### Crystals of space group Imm2: band gaps

The table below lists the band gaps of 10 crystals of space group Imm2, calculated with PW91 in GPAW. The geometries come from an earlier relaxation with PBEsol. Note the mean atomic mass column: it comes straight from the formula rather than from the calculations.

| crystal | band gap (eV) | mean atomic mass (u) |
|---|---|---|
| GaIn2Bi3 | 0.00 | 154.38 |
| GaIn2As3 | 0.00 | 87.35 |
| GaIn2Sb3 | 0.00 | 110.77 |
| AlGaInSb3 | 0.22 | 96.13 |
| Si3Ge2Sn | 0.29 | 58.04 |
| Si5Sn | 0.32 | 43.19 |
| SiC3 | 0.47 | 16.03 |
| GaIn2P3 | 0.90 | 65.38 |
| HfSiGeSnO8 | 2.03 | 43.83 |
| AlGa2N3 | 2.59 | 34.74 |

The mean atomic mass hardly distinguishes Si5Sn from HfSiGeSnO8, with 43.19 u against 43.83 u. The band gap, by contrast, is 0.32 eV for Si5Sn and 2.03 eV for HfSiGeSnO8. Crystals with a higher mean atomic mass tend to have a smaller band gap, although the trend is not perfect. GaIn2P3 and Si5Sn go against this tendency. The mean atomic mass is higher for GaIn2P3 (65.38 u) than for Si5Sn (43.19 u), whereas the band gap of GaIn2P3, 0.90 eV, is larger than that of Si5Sn, 0.32 eV. A further exception is HfSiGeSnO8 compared with SiC3: HfSiGeSnO8 has the higher mean atomic mass (43.83 u against 16.03 u), yet its band gap is larger (2.03 eV against 0.47 eV).

With PW91, calculated band gaps generally come out smaller than those measured.